Listed below are the calculated density of states near the Fermi level, volume per atom, formation energy and density of 8 crystals that contain titanium. The calculations were done with rev-vdW-DF2 in CP2K.

| crystal | DOS within 0.2 eV of the Fermi level (states/eV per atom) | volume per atom (Å³) | formation energy (eV/atom) | density (g/cm³) |
|---|---|---|---|---|
| TiTa (WC type) | 1.50 | 17.77 | 0.1588 | 10.7 |
| TiTa (CsCl type) | 2.00 | 17.24 | 0.1157 | 11.0 |
| TiTaVSi3 (Imm2) | 0.72 | 16.01 | -0.1623 | 6.3 |
| HfTiW2Si4 (Pmm2) | 0.46 | 15.67 | -0.2046 | 9.4 |
| Ti4Si3Ge (P2/m) | 0.53 | 15.06 | -0.5003 | 4.8 |
| Zr2TiC3 (P-3m1) | 0.15 | 12.11 | -0.9436 | 6.1 |
| Ti2PtSe2S4 (P-3m1) | 0.18 | 20.11 | -1.0378 | 5.3 |
| HfTiN2 (P4/mmm) | 0.42 | 10.63 | -2.0087 | 9.9 |

In most cases, a higher formation energy goes together with a higher density of states near the Fermi level. Zr2TiC3 is an exception to this trend: its formation energy is higher than that of HfTiN2 (-0.9436 eV/atom against -2.0087 eV/atom), yet its density of states near the Fermi level is lower (0.15 states/eV per atom against 0.42 states/eV per atom). The density of states near the Fermi level is highest for TiTa (CsCl type) (2.00 states/eV per atom) and lowest for Zr2TiC3 (0.15 states/eV per atom). The mean density of states near the Fermi level is 1.41 states/eV per atom for the 3 crystals that contain tantalum and 0.35 states/eV per atom for all other entries.